This table covers 12 crystals of two elements. Its columns give the elastic constant C11, shear modulus and bulk modulus, computed with PW91 using Quantum ESPRESSO 7.5.

| crystal | C11 (GPa) | shear modulus (GPa) | bulk modulus (GPa) |
|---|---|---|---|
| InN (rock salt) | 250 | 94.8 | 160.17 |
| ZrN (rock salt) | 535 | 151.4 | 251.66 |
| YS (rock salt) | 228 | 43.1 | 94.87 |
| YBi (rock salt) | 130 | 31.5 | 54.81 |
| YIn3 (Cu3Au type) | 85 | 24.2 | 53.96 |
| InP (wurtzite) | 104 | 30.9 | 59.40 |
| HfN (rock salt) | 587 | 157.3 | 271.15 |
| AlSb (wurtzite) | 91 | 28.6 | 49.46 |
| AlAs (wurtzite) | 125 | 39.0 | 67.63 |
| LaIn3 (Cu3Au type) | 83 | 27.2 | 50.43 |
| YN (rock salt) | 318 | 121.7 | 161.18 |
| CoSi2 (fluorite) | 238 | 65.2 | 180.17 |

HfN has the highest elastic constant C11 here, 587 GPa. LaIn3 has the lowest, 83 GPa. The elastic constant C11 and the shear modulus tend to move together. A higher elastic constant C11 usually comes with a higher shear modulus. There can be exceptions. Compare YBi with AlAs. The elastic constant C11 is 130 GPa for YBi and 125 GPa for AlAs. The shear modulus is 31.5 GPa for YBi and 39.0 GPa for AlAs. So here the trend breaks, since the shear modulus of YBi is lower. 4 of the crystals contain nitrogen. Their average elastic constant C11 comes to 422 GPa. The other crystals average 136 GPa.